The table holds calculated surface energy and work function for 10 films with (110) faces. All runs used PBE in CP2K.

```
crystal       crystal structure    film  surface energy (J/m²)  work function (eV)
Li2MgCd(110)            Heusler  11.8 Å                  0.655                 3.6
YInN2(110)               P4/mmm   9.6 Å                  0.775                 3.7
NbW(110)                   Cmme   9.2 Å                  2.922                 3.9
W(110)                      bcc   4.5 Å                  3.166                 4.6
Ru(110)                     fcc   5.3 Å                  2.823                 4.6
GaCo(110)             CsCl type   8.1 Å                  1.450                 4.8
NbP(110)                 I4_1md   4.7 Å                  2.012                 4.8
W2MoSi6(110)               Fmmm   7.9 Å                  2.474                 4.9
Pd(110)                     fcc   9.8 Å                  1.621                 4.9
PdPtSi(110)        half-Heusler  10.1 Å                  1.248                 5.1
```

I find no clear link between the work function and the surface energy for these crystals. I find the largest work function for PdPtSi(110) (5.1 eV) and the smallest for Li2MgCd(110) (3.6 eV).